## Computed values of density of states near the Fermi level and maximum atomic spin moment: films that contain ruthenium

For each of 12 films that contain ruthenium, the table gives density of states near the Fermi level and maximum atomic spin moment. The values come from calculations with PBEsol, carried out in GPAW 26.7.0.

| crystal | crystal structure | film | DOS within 0.2 eV of the Fermi level (states/eV per atom) | max. spin moment of an atom (μB) |
|---|---|---|---|---|
| PdPt3Ru(100) | – | 8 Å, Ru at the surface | 1.554 | 0.8 |
| Fe2NiRu(110) | P4/mmm | 6.3 Å | 1.549 | 2.6 |
| CoRu(111) | – | 8 Å, Ru at the surface | 1.543 | 1.2 |
| FeRu2Pb(110) | Heusler | 4.4 Å | 1.485 | 2.5 |
| Co3Ni2Ru(110) | Pmmm | 8.1 Å | 1.462 | 1.8 |
| Co2Ru(100) | C2/m | 9.0 Å | 1.281 | 1.7 |
| AlCoRu(001) | Cmcm | 6.4 Å | 1.270 | 1.6 |
| Fe3Co5Ru2(010) | – | 10 Å, Ru at the surface | 1.245 | 2.6 |
| FeCo2Ru(001) | – | 8 Å, Ru at the surface | 1.148 | 2.6 |
| Fe5Co3Ru2(110) | – | 10 Å, Ru at the surface | 1.042 | 2.8 |
| CoRuSiGe(100) | P2_1 | 4.6 Å | 0.966 | 0.5 |
| CoRuSi2(001) | P2_1 | 9.1 Å | 0.473 | 0.0 |

CoRuSi2(001) has the smallest maximum atomic spin moment in the table, at 0.0 μB. The largest maximum atomic spin moment, 2.8 μB, is found for Fe5Co3Ru2(110). A relation between density of states near the Fermi level and maximum atomic spin moment cannot be made out from these values.

For PdPt3Ru(100) and Fe2NiRu(110), the density of states near the Fermi level is 1.554 states/eV per atom and 1.549 states/eV per atom respectively, nearly the same, whereas the maximum atomic spin moment is 0.8 μB and 2.6 μB. Splitting the table into the 5 crystals that contain iron and the rest gives a mean maximum atomic spin moment of 2.6 μB for the first group and 1.1 μB for the second.